We ran r2SCAN calculations in VASP for 6 crystals of space group Pmmm that contain oxygen, and the table gives their band gap, mean nearest-neighbour distance and formation energy.

```
crystal     band gap (eV)  mean nearest-neighbour distance (Å)  formation energy (eV/atom)
ZrHf2TiO8            2.58                                2.035                     −3.6888
Ba2LaCu3O7           0.00                                2.105                     −2.0648
Ba2LaAu3O7           0.00                                2.226                     −1.7072
Ba2LaAg3O7           0.00                                2.218                     −1.7752
HfSiGe2O8            2.23                                1.870                     −2.4748
Mg3ZnO4              3.75                                2.098                     −2.6720
```

The mean nearest-neighbour distance and the formation energy tend to rise together: a larger mean nearest-neighbour distance usually comes with a higher formation energy. ZrHf2TiO8 and HfSiGe2O8 go against this. The mean nearest-neighbour distance is 2.035 Å for ZrHf2TiO8 and 1.870 Å for HfSiGe2O8, while the formation energy is −3.6888 eV/atom for ZrHf2TiO8 and −2.4748 eV/atom for HfSiGe2O8, so ZrHf2TiO8 has the lower formation energy despite its larger mean nearest-neighbour distance. The mean nearest-neighbour distance grows steadily along Ba2LaCu3O7 2.105 Å, Ba2LaAg3O7 2.218 Å, Ba2LaAu3O7 2.226 Å, where a single element is replaced by the next one down its group. For the mean nearest-neighbour distance, the two ends of the table are HfSiGe2O8 at 1.870 Å and Ba2LaAu3O7 at 2.226 Å.